Calculated values of electron affinity and minimum direct gap are reported here for 7 films that contain antimony. They were obtained with VASP at the PBE+D3 level. Prior to these calculations, the geometries were optimised with PBEsol.

```
crystal            crystal structure                     film  electron affinity (eV)  minimum direct gap (eV)
GaInSbAs(11-20)                 P3m1                    8.6 Å                     3.8                     1.00
AlGaInSb3(100)                  Imm2                    4.4 Å                     3.9                     0.92
AlIn2Sb2As(11-20)               P3m1                    8.9 Å                     3.9                     0.95
AlGa2Sb3(010)                   Imm2                   19.5 Å                     4.0                     0.88
Be5Sn5Sb4P6(110)                   –  10 Å, Sb at the surface                     4.1                     0.61
Ga5SbAs4(010)                   Imm2                   10.2 Å                     4.2                     0.62
CaSb2O6(11-20)                 P-31m                    7.9 Å                     5.4                     1.72
```

The data do not reveal any clear connection between the minimum direct gap and the electron affinity. The values of minimum direct gap span the interval between 0.61 eV, for Be5Sn5Sb4P6(110), and 1.72 eV, for CaSb2O6(11-20).